This page collects calculated values of elastic constant C44, elastic constant C12 and elastic constant C13 for 10 crystals that contain lead. All calculations were carried out in SevenNet with SevenNet-0.

```
crystal,structure,C44 (GPa),C12 (GPa),C13 (GPa)
Fe2SnPbO6,P4/mmm,32,133.49,103.48
HfTiPb2O6,P4/mmm,75,124.80,107.65
Ti3SnPb2O9,P-3m1,81,115.76,115.62
TiSnPb2O6,P4/mmm,82,115.58,108.31
TaNbPb2O6,P4/mmm,32,92.71,94.14
RePbF6,R-3m,5,78.68,42.70
SiGeSnPb,P-4m2,14,39.08,43.37
SnPb4Se3S2,R-3m,33,27.98,37.95
HgPbTeSe,R3m,3,25.86,24.88
Rb2PbSeSO6,R-3m,7,23.41,16.42
```

The elastic constants C13 and elastic constants C12 broadly follow each other: where the elastic constant C13 is higher, the elastic constant C12 is mostly higher too. Ti3SnPb2O9 and Fe2SnPbO6 run counter to this tendency. Ti3SnPb2O9 has the higher elastic constant C13 of the two, 115.62 GPa against 103.48 GPa, but a lower elastic constant C12, 115.76 GPa against 133.49 GPa. The elastic constants C13 range from 16.42 GPa for Rb2PbSeSO6 to 115.62 GPa for Ti3SnPb2O9. For the 3 entries that contain selenium, the elastic constant C13 averages 26.42 GPa. The corresponding mean for the other entries is 87.90 GPa.